### Results for crystals of four elements: net spin moment per atom and band gap

The table below covers 10 crystals of four elements. Its columns give the net spin moment per atom and band gap. None of these values was measured. They come from HSE06 calculations in VASP 6.6.1. The structures used here come from an earlier relaxation with rev-vdW-DF2. The column for mean atomic mass needs no calculation. The formula gives it directly.

| crystal | mean atomic mass (u) | net moment per atom (μB) | band gap (eV) |
|---|---|---|---|
| LiCoPO4 (I-4) | 22.98 | 0.43 | 5.11 |
| AlFeBi2O6 (Pmm2) | 59.68 | 0.50 | 3.04 |
| MnNiP2S6 (C2) | 36.79 | 0.30 | 2.29 |
| AlCoBi2O6 (Pmm2) | 59.99 | 0.40 | 2.28 |
| BaMnAsCl (Cm) | 75.66 | 0.00 | 1.73 |
| Ni2SbPS6 (P31m) | 46.25 | 0.20 | 0.00 |
| VMo3SeS7 (P3m1) | 53.52 | 0.09 | 0.00 |
| Ti2VSe4S2 (P3m1) | 58.52 | 0.12 | 0.00 |
| CoIrSb2O6 (P4mm) | 59.07 | 0.10 | 0.00 |
| Ti2CrSe4S2 (P3m1) | 58.64 | 0.25 | 0.00 |

Among the crystals that contain selenium, 3 in all, the mean band gap is 0.00 eV. Among the others it is 2.06 eV. Compare the net spin moment per atom with the band gap. On the whole, a larger net spin moment per atom comes with a larger band gap. Take Ni2SbPS6 and BaMnAsCl. The net spin moment per atom of Ni2SbPS6 is larger, 0.20 μB against 0.00 μB. But its band gap is smaller, 0.00 eV against 1.73 eV.